Calculated maximum zone-centre phonon frequency without LO shift, mean nearest-neighbour distance and density of crystals that contain cadmium

The table lists the maximum zone-centre phonon frequency without LO shift, mean nearest-neighbour distance and density of 14 crystals that contain cadmium, calculated with PET-MAD-S 1.6 in UPET.

| crystal | max. phonon at Γ, no LO shift (cm⁻¹) | mean nearest-neighbour distance (Å) | density (g/cm³) |
|---|---|---|---|
| GaInCdO4 (R3m) | 623.35 | 2.037 | 6.730 |
| BeCd2SeS2 (Imm2) | 556.46 | 2.277 | 4.713 |
| CdRuP2 (R3m) | 434.16 | 2.307 | 5.539 |
| Y3CdN (Pm-3m) | 380.08 | 2.603 | 5.877 |
| Li2MgCd (Heusler) | 349.34 | 2.870 | 3.435 |
| CdCu3S4 (P3m1) | 330.78 | 2.281 | 4.716 |
| MgCd3SeS3 (Pm) | 323.28 | 2.517 | 4.372 |
| Zn5Cd5Se8S2 (Cm) | 304.73 | 2.480 | 5.278 |
| CdHgS2 (P3m1) | 288.15 | 2.554 | 6.075 |
| CdHg3S4 (P3m1) | 285.56 | 2.561 | 6.739 |
| CdPtAs2 (R3m) | 226.01 | 2.451 | 7.783 |
| CdSn2As2 (R-3m) | 179.16 | 2.790 | 6.700 |
| Cd2TeSe (P-4m2) | 159.85 | 2.720 | 5.593 |
| CdHg2SnTe4 (Pmmm) | 115.79 | 3.059 | 8.108 |

Of all entries, GaInCdO4 has the highest maximum zone-centre phonon frequency without LO shift, at 623.35 cm⁻¹. CdHg2SnTe4 has the lowest, at 115.79 cm⁻¹. Where the maximum zone-centre phonon frequency without LO shift is higher, the mean nearest-neighbour distance is mostly smaller. Li2MgCd and CdPtAs2 depart from this. Li2MgCd has the higher maximum zone-centre phonon frequency without LO shift (349.34 cm⁻¹ against 226.01 cm⁻¹), yet its mean nearest-neighbour distance is larger (2.870 Å against 2.451 Å).